**The density and mean nearest-neighbour distance of crystals that contain oxygen**

The table below gives the density and mean nearest-neighbour distance of 11 crystals that contain oxygen, calculated with BLYP+D3(BJ) in SIESTA. Do not confuse the mean atomic mass with the calculated values. It is taken from the formula.

| crystal | structure | mean atomic mass (u) | density (g/cm³) | mean nearest-neighbour distance (Å) |
|---|---|---|---|---|
| NaNO2 | Imm2 | 17 | 2.226 | 1.5807 |
| SiO2 | C2 | 20 | 1.963 | 1.6402 |
| LiO | P6_3/mmc | 11 | 2.426 | 1.8056 |
| MgGeO3 | R-3 | 29 | 4.769 | 1.9247 |
| ZnO | wurtzite | 41 | 5.574 | 1.9882 |
| CuAg7O4 | R-3m | 74 | 7.005 | 2.0252 |
| In2O3 | R-3 | 56 | 6.522 | 2.1523 |
| SrSnO3 | cubic perovskite | 51 | 6.017 | 2.2334 |
| Sr6GeCO2 | Imm2 | 64 | 4.521 | 2.5939 |
| Sr6SiGeO2 | Imm2 | 66 | 4.348 | 2.6518 |
| Sr6GeSnO2 | Imm2 | 75 | 4.806 | 2.6875 |

A higher mean atomic mass usually goes with a larger mean nearest-neighbour distance in this table. This is a tendency, and it has exceptions. A counterexample is CuAg7O4, which has a higher mean atomic mass than SrSnO3 (74 u against 51 u) and still a mean nearest-neighbour distance that is smaller (2.0252 Å against 2.2334 Å). Take CuAg7O4 and Sr6GeSnO2. Their mean atomic masses are close, 74 u and 75 u, while their mean nearest-neighbour distances are clearly apart, 2.0252 Å and 2.6875 Å. The mean nearest-neighbour distance runs from 1.5807 Å for NaNO2 up to 2.6875 Å for Sr6GeSnO2.